Lattice parameter c and Debye temperature across crystals of space group F222

The table lists the lattice parameter c and Debye temperature of 12 crystals of space group F222, which we calculate with PBEsol in the unnamed code.

| crystal | c (Å) | elastic Debye temperature (K) |
|---|---|---|
| TiVSi4 | 8.4003 | 760.58 |
| TiNbSi4 | 8.5672 | 698.04 |
| ScVSi4 | 8.5633 | 686.08 |
| TiWSi4 | 8.5250 | 603.51 |
| TiVSi2Ge2 | 8.5311 | 602.77 |
| TiNbSi2Ge2 | 8.6696 | 570.98 |
| HfTiSi4 | 8.6831 | 559.57 |
| ZrTiSi2Ge2 | 8.8412 | 537.62 |
| MoSiGe | 8.8265 | 499.34 |
| HfTiSi2Ge2 | 8.8278 | 480.24 |
| WSiGe | 9.0187 | 416.15 |
| Na4SeSO8 | 12.4675 | 374.58 |

The lattice parameter c and the Debye temperature run in opposite directions, with a larger lattice parameter c generally going with a lower Debye temperature. TiNbSi4 departs from this trend: its lattice parameter c is larger than that of TiWSi4 (8.5672 Å against 8.5250 Å), yet its Debye temperature is higher (698.04 K against 603.51 K). With 760.58 K, TiVSi4 tops the table in Debye temperature, and Na4SeSO8 comes last with 374.58 K. TiVSi4 and TiVSi2Ge2 have nearly the same lattice parameter c (8.4003 Å and 8.5311 Å), but their Debye temperature differs clearly (760.58 K against 602.77 K). For the 3 crystals that contain vanadium, we find a mean Debye temperature of 683.14 K. The remaining crystals average 526.67 K.